**Crystals that contain tin: minimum optical phonon frequency, Young's modulus and mean nearest-neighbour distance**

PET-MAD-S 1.6 calculations in UPET supply the minimum optical phonon frequency, Young's modulus and mean nearest-neighbour distance for the 15 crystals that contain tin of this table.

| crystal | structure | min. optical phonon at Γ (cm⁻¹) | Young's modulus (GPa) | mean nearest-neighbour distance (Å) |
|---|---|---|---|---|
| Cs6ZnSnS6 | Cm | 34 | 18 | 2.805 |
| CuAgSnSe3 | Cm | 32 | 44 | 2.468 |
| Ru2SnSeS2 | Pc | 107 | 199 | 2.378 |
| Si3Ge4Sn3 | Cm | 57 | 87 | 2.500 |
| ZnCuSn | Fmmm | 60 | 65 | 2.648 |
| SiSn | wurtzite | 54 | 76 | 2.609 |
| Ge3Sn5Pb2 | Cm | 27 | 51 | 2.671 |
| BaSnO3 | cubic perovskite | 130 | 254 | 2.236 |
| Ge2Sn2Te3S | Cm | 44 | 48 | 2.798 |
| Si4SnC5 | P3m1 | 104 | 356 | 1.902 |
| K4SnS4 | P-43m | 66 | 28 | 2.766 |
| Pt7Sn | Fm-3m | 45 | 133 | 2.819 |
| K2SnPbH6 | P4/mmm | -1006 | 36 | 2.356 |
| CuAu3Sn4 | C2/m | 39 | 66 | 2.730 |
| Ba3TiSn2O9 | P-3m1 | 101 | 263 | 2.189 |

As a rule, the Young's modulus is higher where the minimum optical phonon frequency is higher, with some exceptions. Compared with CuAu3Sn4, K4SnS4 has the higher minimum optical phonon frequency (66 cm⁻¹ against 39 cm⁻¹) and still the lower Young's modulus (28 GPa against 66 GPa). Likewise, ZnCuSn does not follow the tendency relative to Pt7Sn. Its minimum optical phonon frequency is higher (60 cm⁻¹ against 45 cm⁻¹), and its Young's modulus is nevertheless lower (65 GPa against 133 GPa). At 130 cm⁻¹, the minimum optical phonon frequency of BaSnO3 is the highest in the table. That of K2SnPbH6, at -1006 cm⁻¹, is the lowest. Imaginary phonon frequencies are listed here as negative numbers. Where one occurs, the structure is not stable in the form considered. Such calculations leave open whether all of these crystals can be made. Several are known only on paper.